For each of 9 zirconium-doped crystals, the file records the change in volume per atom, maximum gap near the Fermi level and distance to the site's neighbours as calculated with r2SCAN using VASP 6.6.1.

```
crystal     crystal structure                      defect  change in volume (%)  max. gap near the Fermi level (eV)  mean distance to neighbours (Å)
Hf2CN4                  P-3m1  Zr-doped, cell of 28 atoms                  0.38                                2.74                            2.117
Sc2AlIn3N6               P3m1  Zr-doped, cell of 36 atoms                  0.41                                1.24                            2.242
Hf2SiGeO8                 I-4  Zr-doped, cell of 24 atoms                  0.59                                4.97                            2.210
Ta2O5                    Pbam  Zr-doped, cell of 28 atoms                  8.55                                3.34                            2.034
YSc2Al2N5                 R3m  Zr-doped, cell of 40 atoms                  0.13                                0.40                            2.221
HfTiO4               P2_12_12  Zr-doped, cell of 24 atoms                  0.47                                3.15                            2.097
BaTiB2O6                  R-3  Zr-doped, cell of 40 atoms                  2.23                                3.07                            2.071
Sc2InN3                I4/mmm  Zr-doped, cell of 30 atoms                  0.38                                0.86                            2.257
BaSr2Ti3O9              P-3m1  Zr-doped, cell of 30 atoms                  2.90                                2.35                            2.070
```

As a rule, though not without exception, a larger change in volume per atom is accompanied by a smaller distance to the site's neighbours in this set. The trend does not hold for Zr-doped Sc2AlIn3N6 and Zr-doped Hf2CN4. Although Zr-doped Sc2AlIn3N6 has the larger change in volume per atom of the two (0.41 % versus 0.38 %), its distance to the site's neighbours of 2.242 Å is larger than that of Zr-doped Hf2CN4 (2.117 Å). Splitting the table, the 3 crystals that contain scandium average 2.240 Å in distance to the site's neighbours, and the remainder 2.100 Å. The largest distance to the site's neighbours in the table belongs to Zr-doped Sc2InN3 (2.257 Å), and the smallest to Zr-doped Ta2O5 (2.034 Å).